For 8 crystals of three elements the table gives elastic constant C11 and longitudinal speed of sound. The numbers were calculated with PET-OMat-S, run in UPET 0.3.1.

| crystal | structure | C11 (GPa) | longitudinal speed of sound (km/s) |
|---|---|---|---|
| TiSi2C3 | P3m1 | 363 | 9.354 |
| SrSnO3 | cubic perovskite | 274 | 6.513 |
| TiNi4W | F-43m | 316 | 5.659 |
| FeNi2Ir | P-3m1 | 355 | 5.190 |
| Ti2CuAg | P4mm | 152 | 5.092 |
| TmNiAs | half-Heusler | 207 | 4.609 |
| Sr2PCl | R-3m | 64 | 4.018 |
| HgCdTe2 | R3m | 56 | 2.822 |

A higher elastic constant C11 usually comes with a higher longitudinal speed of sound here, with some exceptions. FeNi2Ir breaks this: its elastic constant C11 is higher than that of SrSnO3, 355 GPa against 274 GPa, yet its longitudinal speed of sound is lower, 5.190 km/s against 6.513 km/s. The highest longitudinal speed of sound belongs to TiSi2C3, at 9.354 km/s, and the lowest longitudinal speed of sound to HgCdTe2, at 2.822 km/s. Averaged over the 3 crystals that contain titanium, the longitudinal speed of sound is 6.702 km/s, against 4.630 km/s for the rest.